# Table of crystals of space group Fd-3m that contain sulfur: lattice parameter a and formation energy

Below, the lattice parameter a and formation energy of 13 crystals of space group Fd-3m that contain sulfur are shown. These values were obtained from PBE calculations in VASP. Unlike the other columns, the mean atomic mass is taken from the formula. No calculation is needed for it.

```
crystal   a (Å)  mean atomic mass (u)  formation energy (eV/atom)
TiS2      9.817                  37.3                     −1.2677
Mn3S4    10.128                  41.9                     −0.5336
Co3S4     9.288                  43.6                     −0.4410
CsW2S6   12.610                  77.0                     −0.4356
Sn2SeS   11.899                  87.1                     −0.4173
Ni3S4     9.459                  43.5                     −0.3711
SnS2     10.544                  60.9                     −0.3640
Zn3S4    10.205                  46.3                     −0.3035
KRe2S6   12.307                  67.1                     −0.1641
CsOs2S6  12.164                  78.4                     −0.0968
RbOs2S6  12.083                  73.1                     −0.0820
KOs2S6   12.019                  68.0                     −0.0694
AgReS4   10.858                  70.4                      0.0126
```

In most cases, a higher mean atomic mass goes with a larger lattice parameter a. Exceptions may occur. Sn2SeS is an exception. Its mean atomic mass is higher than that of KRe2S6 (87.1 u against 67.1 u). Yet its lattice parameter a, 11.899 Å, is smaller than that of KRe2S6, 12.307 Å.

A further exception is given by Co3S4 and TiS2. The mean atomic mass of Co3S4 is higher, 43.6 u compared with 37.3 u. Its lattice parameter a, however, is smaller: 9.288 Å for Co3S4, 9.817 Å for TiS2. Of all entries, the lattice parameter a of CsW2S6 is largest (12.610 Å). That of Co3S4 is smallest (9.288 Å).